# The density and degree of spin polarisation near the Fermi level of crystals of space group I4/mmm

The density and degree of spin polarisation near the Fermi level of 7 crystals of space group I4/mmm were computed with PBEsol. VASP was used for all runs, and the table shows the results.

| crystal | density (g/cm³) | degree of spin polarisation (%) |
|---|---|---|
| FePdPt2 | 16.2 | 7 |
| MnFe2Pt5 | 16.9 | 18 |
| Co5Ni4 | 9.4 | 70 |
| SmCo2Ge2 | 8.7 | 73 |
| Co2Cu | 7.9 | 78 |
| Ce2CuO4 | 7.5 | 81 |
| Nd2CuO4 | 7.7 | 95 |

In general, a higher degree of spin polarisation near the Fermi level goes with a lower density. MnFe2Pt5 and FePdPt2 break the tendency. With 18 %, MnFe2Pt5 has a higher degree of spin polarisation near the Fermi level than FePdPt2, which has 7 %. Yet the density of MnFe2Pt5, 16.9 g/cm³, is higher than that of FePdPt2, 16.2 g/cm³. The highest density belongs to MnFe2Pt5, at 16.9 g/cm³. The lowest belongs to Ce2CuO4, at 7.5 g/cm³.